# Minimum direct gap, formation energy and density calculated for crystals of space group I-4m2

The table below lists the minimum direct gap, formation energy and density of 10 crystals of space group I-4m2, all calculated with r2SCAN in VASP.

\begin{tabular}{lrrr}
\hline
crystal & minimum direct gap (eV) & formation energy (eV/atom) & density (g/cm³) \\
\hline
KLiCdTe2 & 1.908 & -1.021 & 4.36 \\
NbAlSiGeO8 & 4.171 & -2.610 & 4.76 \\
CsNaPdI2Br4 & 0.849 & -1.088 & 4.44 \\
KLiMgTe2 & 3.023 & -1.220 & 3.48 \\
ScAl2InN4 & 2.578 & -1.120 & 5.44 \\
B7As2N5 & 0.619 & -0.386 & 4.48 \\
KLiZnTe2 & 2.108 & -1.014 & 4.24 \\
SiGe5 & 0.739 & 0.007 & 4.85 \\
TiSnO4 & 3.139 & -2.555 & 5.03 \\
Zn5SeS4 & 2.443 & -0.950 & 4.40 \\
\hline
\end{tabular}

In this set, the density was highest for ScAl2InN4, with 5.44 g/cm³, and lowest for KLiMgTe2, with 3.48 g/cm³. The values did not reveal any clear link between the formation energy and the density.